The table below lists the maximum atomic spin moment, density of states near the Fermi level and surface energy of 11 films that contain iron, as calculated with r2SCAN in VASP 6.6.1.

| crystal | crystal structure | film | max. spin moment of an atom (μB) | DOS within 0.2 eV of the Fermi level (states/eV per atom) | surface energy (J/m²) |
|---|---|---|---|---|---|
| LiFeO2(001) | I4_1/amd | 8.1 Å | 4.1 | 0.187 | 0.9 |
| Sr2FeO3(001) | Immm | 12.4 Å | 3.6 | 0.121 | 0.7 |
| FePdTe2(11-20) | P-3m1 | 8.0 Å | 3.3 | 0.728 | 0.4 |
| Fe3Pt(311) | Cu3Au type | 4.4 Å | 3.2 | 0.754 | 2.2 |
| FeNi(001) | Pmma | 8.6 Å | 3.1 | 0.599 | 2.1 |
| FeCo3(111) | Cu3Au type | 4.0 Å | 3.1 | 0.959 | 2.4 |
| Al3Fe4(101) | I4/mmm | 8.7 Å | 3.0 | 0.547 | 2.2 |
| GaFe3(311) | Cu3Au type | 4.3 Å | 3.0 | 0.589 | 2.1 |
| ZrFe6Ge4(0001) | R-3m | 13.1 Å | 2.9 | 0.463 | 1.5 |
| FeCo8Ni3(10-10) | P-31m | 11.1 Å | 2.8 | 0.829 | 2.6 |
| Al5Fe3(110) | P4/mmm | 4.1 Å | 2.5 | 0.467 | 1.5 |

On the whole, where the density of states near the Fermi level was higher, the surface energy was higher too. One exception was FePdTe2(11-20), whose density of states near the Fermi level of 0.728 states/eV per atom was higher than the 0.463 states/eV per atom of ZrFe6Ge4(0001), while its surface energy, 0.4 J/m², was lower than that of ZrFe6Ge4(0001), 1.5 J/m². No crystal in the table exceeded FeCo3(111) in density of states near the Fermi level (0.959 states/eV per atom), and none fell below Sr2FeO3(001) (0.121 states/eV per atom).